### On the ionisation energy, minimum direct gap and electron affinity of films with (11-20) faces

The table below lists the ionisation energy, minimum direct gap and electron affinity of 9 films with (11-20) faces. All values were calculated with PW91 using VASP 6.6.1. The crystal structures had been relaxed beforehand with PBEsol.

```
crystal            crystal structure             film  ionisation energy (eV)  minimum direct gap (eV)  electron affinity (eV)
CdHgS2(11-20)                   P3m1            6.2 Å                    5.96                     1.73                     4.2
ZnCdSe2(11-20)                  P3m1            8.3 Å                    5.86                     1.81                     4.0
GaAlP2(11-20)                    R3m            7.7 Å                    5.63                     1.70                     4.3
CdHgTeS(11-20)                  P3m1            8.7 Å                    5.39                     1.26                     4.1
Ga5Sb2As2P(11-20)                R3m            8.2 Å                    4.83                     1.08                     4.0
SiGe3(11-20)                    P3m1  7.9 Å, H-capped                    4.76                     1.74                     3.3
AlGa4Sb5(11-20)                  R3m            8.7 Å                    4.62                     1.03                     4.0
NaS(11-20)                  P6_3/mmc           11.1 Å                    4.14                     1.31                     2.9
Li2AlCuAs2(11-20)                R3m            8.3 Å                    3.91                     0.96                     3.4
```

The minimum direct gap and the ionisation energy are broadly related in the same sense, a larger minimum direct gap usually going with a higher ionisation energy. An exception is provided by SiGe3(11-20) and GaAlP2(11-20). The minimum direct gap is larger for SiGe3(11-20), at 1.74 eV compared with 1.70 eV, yet the ionisation energy of SiGe3(11-20) is lower, at 4.76 eV compared with 5.63 eV. Of the crystals listed, 3 contain cadmium. Their mean minimum direct gap is 1.60 eV, against 1.30 eV for the others. The values of the minimum direct gap extend from 0.96 eV, obtained for Li2AlCuAs2(11-20), up to 1.81 eV, obtained for ZnCdSe2(11-20). A nearly equal minimum direct gap is found for CdHgS2(11-20) (1.73 eV) and SiGe3(11-20) (1.74 eV), whereas the ionisation energy is 5.96 eV for the former and 4.76 eV for the latter.